# Computed band gap, surface energy, work function and density of states near the Fermi level of films that contain gallium

The table lists the band gap, surface energy, work function and density of states near the Fermi level of 15 films that contain gallium. All values were calculated with r2SCAN in GPAW.

| crystal | crystal structure | film | band gap (eV) | surface energy (J/m²) | work function (eV) | DOS within 0.2 eV of the Fermi level (states/eV per atom) |
|---|---|---|---|---|---|---|
| GaRu3(100) | I4/mmm | 7.4 Å | 0.000 | 2.5 | 4.817 | 1.36 |
| Ti3Al2Ga(100) | C2/m | 16.9 Å | 0.000 | 2.3 | 3.990 | 0.93 |
| HfGaNi(10-10) | P-62m | 5.9 Å | 0.000 | 2.4 | 4.094 | 0.91 |
| MgSc2Ga2(100) | P4/mbm | 10.8 Å | 0.000 | 1.6 | 3.561 | 0.82 |
| TiGaNi(10-10) | P-62m | 17.4 Å | 0.000 | 2.4 | 4.256 | 0.63 |
| GaFe(110) | CsCl type | 10.2 Å | 0.000 | 0.8 | 4.672 | 0.62 |
| MgGaNi2(110) | Heusler | 8.3 Å | 0.000 | 1.3 | 4.314 | 0.48 |
| LiGa2Ir(110) | Heusler | 6.4 Å | 0.000 | 1.1 | 4.424 | 0.41 |
| YGa3(111) | Cu3Au type | 9.7 Å | 0.000 | 1.0 | 3.907 | 0.39 |
| Li2GaAu(110) | F-43m | 6.5 Å | 0.000 | 0.9 | 3.713 | 0.39 |
| GaIn2Te3(100) | C2/m | 19.2 Å | 0.000 | 0.2 | 4.456 | 0.38 |
| GaSnTe2(110) | P4/mmm | 9.1 Å | 0.000 | 0.2 | 4.756 | 0.36 |
| MgGaAu2(10-10) | P6_3/mmc | 11.4 Å | 0.000 | 1.3 | 4.200 | 0.33 |
| ZnGaAu(10-10) | P-62m | 18.8 Å | 0.000 | 0.9 | 4.682 | 0.33 |
| GaInTe2(11-20) | R-3m | 6.4 Å | 0.000 | 0.3 | 4.471 | 0.24 |

In most pairs of crystals, the one with the higher density of states near the Fermi level also had the higher surface energy. GaFe(110) and MgGaAu2(10-10) did not fit this. The density of states near the Fermi level of GaFe(110) was higher (0.62 states/eV per atom against 0.33 states/eV per atom), but its surface energy, 0.8 J/m², was lower than the 1.3 J/m² of MgGaAu2(10-10). Although TiGaNi(10-10) and GaFe(110) were close in density of states near the Fermi level, at 0.63 states/eV per atom and 0.62 states/eV per atom, their surface energies of 2.4 J/m² and 0.8 J/m² were clearly apart. Of the crystals in the table, 3 contain tellurium. Their mean surface energy was 0.2 J/m², against 1.5 J/m² for the others.